# Table: density of states near the Fermi level, minimum optical phonon frequency and mean nearest-neighbour distance for crystals of space group Pmm2

Below are the density of states near the Fermi level, minimum optical phonon frequency and mean nearest-neighbour distance of 7 crystals of space group Pmm2. None of these numbers comes from experiment. They were all calculated in the unnamed code at the PBEsol level.

| crystal | DOS within 0.2 eV of the Fermi level (states/eV per atom) | min. optical phonon at Γ (cm⁻¹) | mean nearest-neighbour distance (Å) |
|---|---|---|---|
| WMoSiGe | 0.36 | 98.45 | 2.522 |
| WMoSiN | 0.42 | 130.20 | 2.255 |
| La2Al3Pb | 0.43 | 19.95 | 2.819 |
| La2Al3In | 0.54 | 72.75 | 2.879 |
| CuIrW2 | 0.64 | 85.63 | 2.686 |
| VWC2 | 0.72 | 211.43 | 2.135 |
| RbCeSeO | 1.50 | 51.44 | 2.545 |

Start with the extremes. VWC2 has the highest minimum optical phonon frequency in the table, at 211.43 cm⁻¹. La2Al3Pb has the lowest, at 19.95 cm⁻¹. A rough rule holds in this set. A larger mean nearest-neighbour distance tends to come with a lower minimum optical phonon frequency. Treat it as a tendency only. The trend does not hold for every pair. Compare La2Al3In with La2Al3Pb. The mean nearest-neighbour distance of La2Al3In is 2.879 Å, that of La2Al3Pb is 2.819 Å. But the minimum optical phonon frequency of La2Al3In is higher, at 72.75 cm⁻¹ against 19.95 cm⁻¹.